This table lists the density and mean nearest-neighbour distance of 11 crystals that contain carbon. The values were calculated with SevenNet-l3i5 in SevenNet. The mean atomic mass is not a calculated result. It follows directly from the chemical formula.

| crystal | mean atomic mass (u) | density (g/cm³) | mean nearest-neighbour distance (Å) |
|---|---|---|---|
| Si5SnC6 (P3m1) | 28 | 4.01 | 1.9108 |
| NaBC (P6_3/mmc) | 15 | 2.63 | 1.9705 |
| TiSi2SnC2 (P3m1) | 41 | 4.46 | 2.0108 |
| SiC (Pmm2) | 20 | 3.01 | 1.8376 |
| Si4C (Cm) | 25 | 2.62 | 2.0492 |
| MoC (zinc blende) | 54 | 6.91 | 2.0345 |
| Hf2HC (R-3m) | 92 | 12.46 | 2.2870 |
| Si5C (Cmc2_1) | 25 | 2.34 | 2.0734 |
| SnGeSiC (Pmn2_1) | 58 | 5.55 | 2.1496 |
| TiWCN (P4/mmm) | 64 | 10.68 | 2.1229 |
| SiGePbC (R3m) | 80 | 7.13 | 2.2699 |

Of all crystals in the table, Hf2HC has the highest density, at 12.46 g/cm³. Si5C has the lowest density, at 2.34 g/cm³. When the mean atomic mass is higher, the density is usually higher too.

Comparing Si5C and NaBC shows an exception. The mean atomic mass is higher for Si5C (25 u) than for NaBC (15 u). The density, however, is lower for Si5C (2.34 g/cm³) than for NaBC (2.63 g/cm³). Si5C has the heavier atoms of the two. Even so, it is the less dense crystal. Its volume per atom is 18.0 Å³, against 9.6 Å³ for NaBC. Since density is mass per volume, this difference in volume explains the result. A mean density of 4.16 g/cm³ is found for the 7 crystals that contain silicon. The remaining crystals give a mean of 8.17 g/cm³.